## Point defects in crystals that contain aluminium compared by change in volume per atom and distance to the site's neighbours

The table below lists 21 point defects in crystals that contain aluminium with their change in volume per atom and distance to the site's neighbours, all calculated with PET-OMAD-S in UPET 0.3.1.

| crystal | crystal structure | defect | change in volume (%) | mean distance to neighbours (Å) |
|---|---|---|---|---|
| AlW3C2 | P6_3/mmc | 16.7% Cr | −2.7 | 1.934 |
| Ti3Ta3Al2C4 | P3m1 | 16.7% V | −1.2 | 2.019 |
| Al2Ga3N5 | Cm | 20% O | 4.0 | 2.065 |
| AlCuO2 | R-3m | Cd-doped, cell of 28 atoms | 2.0 | 2.072 |
| AlCo | CsCl type | 25% Ru | 4.8 | 2.483 |
| AlGa2P3 | P3m1 | Sn-doped, cell of 24 atoms | 2.0 | 2.501 |
| AlNi | CsCl type | Sn-doped, cell of 32 atoms | 1.9 | 2.564 |
| AlGa3Sb4 | P-43m | Zn-doped, cell of 32 atoms | −0.4 | 2.601 |
| TiAlCu2 | Heusler | Hf-doped, cell of 32 atoms | 1.2 | 2.650 |
| AlIn4Sb2P3 | R3m | Sn-doped, cell of 30 atoms | 0.2 | 2.652 |
| Al2Ga3Sb5 | I-4m2 | 10% Bi | 0.9 | 2.715 |
| Al5W | P6_322 | Si-doped, cell of 36 atoms | −0.4 | 2.755 |
| MnAl12 | Im-3 | Ga-doped, cell of 26 atoms | −0.1 | 2.774 |
| NbAl5 | R-3c | W-doped, cell of 36 atoms | −0.9 | 2.791 |
| Ti2AlGa | Pmmm | 6.25% Ta, +1% biaxial strain in the (001) plane | 0.2 | 2.827 |
| TiAlPdAs | Pmn2_1 | 25% Zn | 0.3 | 2.829 |
| Zr3Hf3Al2N2 | Amm2 | 25% Ga | −0.5 | 2.847 |
| TaAl5 | P6_322 | 3.33% Hg | 1.3 | 2.883 |
| Al | fcc | 3.7% Pb | 3.9 | 2.957 |
| AlInCu | Amm2 | 8.33% Hg | −0.2 | 3.043 |
| Al2In | CdI2 type | Cd-doped, cell of 27 atoms | 1.5 | 3.069 |

For this set of crystals, knowing the distance to the site's neighbours tells us little about the change in volume per atom.